**Minimum optical phonon frequency and volume per atom of crystals with the Heusler structure**

This table gives 10 crystals with the Heusler structure with their minimum optical phonon frequency and volume per atom, calculated in UPET 0.3.1 with PET-OMat-S.

```
crystal  min. optical phonon at Γ (cm⁻¹)  volume per atom (Å³)
TaRu2W                                28                 15.57
YTlAu2                                57                 22.39
MgZn2Ag                              111                 16.66
AgPd2Ru                              123                 15.94
TiGa2Ag                              125                 16.77
CoCuAg2                              131                 14.73
AlCu2Ag                              137                 14.03
Al2CoCu                              151                 12.40
TiMnRh2                              154                 14.48
NbV2W                                158                 15.25
```

Volume per atom spans from 12.40 Å³ for Al2CoCu to 22.39 Å³ for YTlAu2. Minimum optical phonon frequency tends to be lower where volume per atom is larger.

One exception: the volume per atom of TiGa2Ag is larger than that of TaRu2W, 16.77 Å³ against 15.57 Å³, yet its minimum optical phonon frequency, 125 cm⁻¹, is higher than 28 cm⁻¹. NbV2W is another exception: its volume per atom is larger than that of AlCu2Ag (15.25 Å³ against 14.03 Å³), yet its minimum optical phonon frequency is higher (158 cm⁻¹ against 137 cm⁻¹). Volume per atom averages 13.72 Å³ over the 3 crystals that contain copper and 16.72 Å³ over the remaining ones.